The table below lists the maximum zone-centre phonon frequency without LO shift, birefringence and mean nearest-neighbour distance of 7 crystals that contain iodine, calculated with PBE+D3(BJ) in VASP 6.6.1. Unlike the other columns, the mean atomic mass comes from the formula alone, not from the calculations.

| crystal | structure | max. phonon at Γ, no LO shift (cm⁻¹) | mean atomic mass (u) | birefringence, extraordinary less ordinary index | mean nearest-neighbour distance (Å) |
|---|---|---|---|---|---|
| Sb2I3Cl3 | P31m | 210.6 | 91.3 | -0.47 | 2.823 |
| ScI3 | P-31m | 252.6 | 106.4 | -0.23 | 2.876 |
| MgI2 | P6_3mc | 291.7 | 92.7 | -0.12 | 2.911 |
| CdI2 | R-3m | 133.0 | 122.1 | -0.18 | 3.001 |
| BiI3 | P-31m | 136.8 | 147.4 | -0.34 | 3.095 |
| CaI2 | P6_3mc | 226.5 | 98.0 | -0.07 | 3.122 |
| BaI2 | CdI2 type | 98.0 | 130.4 | -0.09 | 3.440 |

The highest birefringence in the table, -0.07, is found for CaI2. At the other end, Sb2I3Cl3 has the lowest birefringence, -0.47. In this set, a higher birefringence generally comes with a larger mean nearest-neighbour distance, although the relation is not strict. The rule does not hold for every pair. Although MgI2 has the higher birefringence (-0.12, compared with -0.34 for BiI3), its mean nearest-neighbour distance of 2.911 Å is smaller than the 3.095 Å of BiI3.